**Drude plasma energy, density, lattice parameter b and lattice parameter a calculated for crystals of space group Pmmm**

For 17 crystals of space group Pmmm, we calculated the Drude plasma energy, density, lattice parameter b and lattice parameter a with r2SCAN, using the unnamed code. The results are collected in the table below.

```
crystal  Drude plasma energy (eV)  density (g/cm³)   b (Å)   a (Å)
AlCu3                         8.6             7.44  3.3958  2.7193
TiTaGe2                       5.6             9.60  3.4029  3.3733
NiCu3                         6.1             9.30  3.5125  2.5170
Ta2CoNi                       6.2            14.29  3.6621  2.7736
Al5Ru                         6.7             4.39  3.6968  2.9955
CoNiMo2                       5.8            10.06  3.7174  2.6231
Al5Ir                         7.7             6.08  3.7953  2.8692
TiCu2Mo                       5.7             8.22  3.8605  2.7237
PtIrWMo                       6.2            18.48  3.8684  3.8542
RhIrWMo                       7.1            16.25  3.8878  3.8773
IrRuWMo                       7.8            16.15  3.9037  3.8562
Al5Cu                        10.0             3.64  3.9068  2.7718
TiAl3                         4.1             3.34  3.9327  2.9599
Al5Ag                         9.5             4.14  3.9963  2.8281
Al3Ag                         9.5             4.79  4.0332  2.8136
Ag3Pt                         6.6            12.93  4.0979  2.8437
AlIrWMo                       4.7            13.97  4.2310  3.1224
```

Within this table, the density and the Drude plasma energy show no clear relation. Averaged over the 3 crystals that contain titanium, the Drude plasma energy is 5.1 eV. For the remaining crystals, the average is 7.3 eV.

It should be kept in mind that these calculations do not establish whether every crystal listed can be made. Some exist only on paper.